### Crystals that contain oxygen and their calculated band gaps

The band gaps of the 7 crystals that contain oxygen in the following table are calculated values, obtained with r2SCAN as implemented in GPAW 26.7.0. The mean atomic mass listed in the table is not a result of the calculations but follows directly from the chemical formula.

\begin{tabular}{lrr}
\hline
crystal & band gap (eV) & mean atomic mass (u) \\
\hline
BaCaZr2O6 (P4/mmm) & 3.8 & 45.6 \\
KSrTaNbO6 (F-43m) & 0.0 & 49.7 \\
Sr3HfNb2O9 (Cmmm) & 0.0 & 51.4 \\
K2CdSe2O6 (R-3m) & 4.4 & 40.4 \\
W2SiGeO8 (Imm2) & 0.6 & 49.7 \\
Sr2CaWO6 (I4/m) & 3.5 & 49.5 \\
IrRu3O8 (Cmmm) & 0.0 & 52.0 \\
\hline
\end{tabular}

There is a general tendency for the mean atomic mass to be lower in crystals whose band gap is larger.